**Point defects in crystals that contain beryllium and their calculated change in volume per atom and distance to the site's neighbours**

For 18 point defects in crystals that contain beryllium, the change in volume per atom and distance to the site's neighbours listed here were obtained from calculations with r2SCAN, carried out in the unnamed code.

```
crystal,crystal structure,defect,change in volume (%),mean distance to neighbours (Å)
BeCd3S4,P-43m,"Te-doped, cell of 32 atoms",2.4,2.4764
BeAu,P2_13,"Ag-doped, cell of 32 atoms",0.0,2.5666
TaBe2,cubic Laves,"Mo-doped, cell of 24 atoms",-1.2,2.6974
BeTe,zinc blende,"Br-doped, cell of 54 atoms",-0.4,2.5612
BeS,zinc blende,6.25% Br,1.5,2.4072
Zn3Be2Te3Se2,R3m,"P-doped, cell of 30 atoms",-3.2,2.2831
MgBe3O4,I-42m,"Cu-doped, cell of 64 atoms",-0.1,1.9136
BeCdGe2As4,I-4,"In-doped, cell of 40 atoms",0.9,2.6123
BeAg2SnS4,I-4,"V-doped, cell of 32 atoms",-2.1,2.2383
BeSiN2,Pna2_1,"In-doped, cell of 32 atoms",4.1,2.0580
BeCd5Se3S3,P3m1,"P-doped, cell of 48 atoms",0.0,2.4974
Na2Be2O3,P2_1/c,"Ag-doped, cell of 28 atoms",1.4,2.3354
YNbBe2SiGe,P3m1,25% Sb,2.9,2.3268
MgBe4Se4S,Imm2,"Sb-doped, cell of 50 atoms",1.8,2.5595
BeCdHgSe3,P3m1,"Au-doped, cell of 24 atoms",-1.7,2.5717
Zn4BeTe2Se3,Imm2,"Li-doped, cell of 30 atoms",-0.3,2.5869
Zn5Be2Se3S4,R3m,"Bi-doped, cell of 42 atoms",1.6,2.5428
BeCu2GeSe4,I-42m,"As-doped, cell of 32 atoms",-0.2,2.3215
```

The values of the change in volume per atom and those of the distance to the site's neighbours vary independently of one another, as far as this table shows. A mean change in volume per atom of -1.3 % is found for the 3 crystals that contain tellurium, and one of 0.8 % for all other crystals in the table. The values of change in volume per atom lie between -3.2 %, found for P-doped Zn3Be2Te3Se2, and 4.1 %, found for In-doped BeSiN2.